This screening covers 18 crystals that contain zirconium. For each crystal, the density, Young's modulus, transverse speed of sound and longitudinal speed of sound were computed at the SevenNet-l3i5+D3(BJ) level using SevenNet.

| crystal | structure | density (g/cm³) | Young's modulus (GPa) | transverse speed of sound (km/s) | longitudinal speed of sound (km/s) |
|---|---|---|---|---|---|
| Na3ZrF8 | Cmcm | 2.76 | 35.75 | 2.23 | 4.17 |
| KZr2AlO6 | Pmmm | 3.90 | 101.06 | 3.06 | 7.13 |
| Zr2N2O | I4/mmm | 4.16 | 82.54 | 2.66 | 6.66 |
| Zr2SiGeO8 | I-4m2 | 4.91 | 223.00 | 4.15 | 8.06 |
| Sr2ZrTiO6 | Amm2 | 5.04 | 103.63 | 2.74 | 6.06 |
| Ba2Zr2Ti3O12 | R-3 | 5.40 | 151.68 | 3.31 | 6.03 |
| ZrTiZn2O6 | R3 | 5.46 | 168.96 | 3.39 | 6.98 |
| ZrHfTiSnO8 | C222 | 5.76 | 114.32 | 2.67 | 6.32 |
| ZrHfTiSnO8 | P2 | 5.76 | 113.29 | 2.66 | 6.30 |
| BaZrO3 | I4/mcm | 6.07 | 176.30 | 3.34 | 6.26 |
| Ba2ZrSnO6 | P4/mmm | 6.52 | 231.59 | 3.78 | 6.49 |
| Ba2ZrPbO6 | P4/mmm | 7.11 | 191.83 | 3.28 | 5.73 |
| Ba2ZrPbO6 | I4/m | 7.14 | 126.76 | 2.57 | 5.27 |
| ZrHfO4 | Cmmm | 7.18 | 236.03 | 3.54 | 6.78 |
| ZrHfO4 | P2_1/c | 7.19 | 236.13 | 3.54 | 6.78 |
| ZrHf3O8 | C222 | 7.38 | 117.32 | 2.39 | 5.73 |
| Zr3Hf2O10 | R-3m | 7.95 | 257.71 | 3.50 | 6.85 |
| ZrHfO4 | Pmmn | 8.20 | 155.56 | 2.65 | 5.57 |

The transverse speed of sound of Zr2SiGeO8 is the highest in this set, at 4.15 km/s. At the other end, Na3ZrF8 has a transverse speed of sound of 2.23 km/s. There is a tendency for transverse speed of sound and Young's modulus to move in the same direction. Crystals with a higher transverse speed of sound mostly show a higher Young's modulus. The trend does not hold for KZr2AlO6 and Ba2ZrPbO6 (I4/m). KZr2AlO6 has a higher transverse speed of sound than Ba2ZrPbO6 (I4/m) (3.06 km/s and 2.57 km/s). Its Young's modulus of 101.06 GPa is still lower than the 126.76 GPa of Ba2ZrPbO6 (I4/m). Zr2SiGeO8 and Zr3Hf2O10 form another exception. The transverse speed of sound of Zr2SiGeO8 (4.15 km/s) is higher than that of Zr3Hf2O10 (3.50 km/s). The Young's modulus of Zr2SiGeO8 (223.00 GPa) is, however, lower than that of Zr3Hf2O10 (257.71 GPa).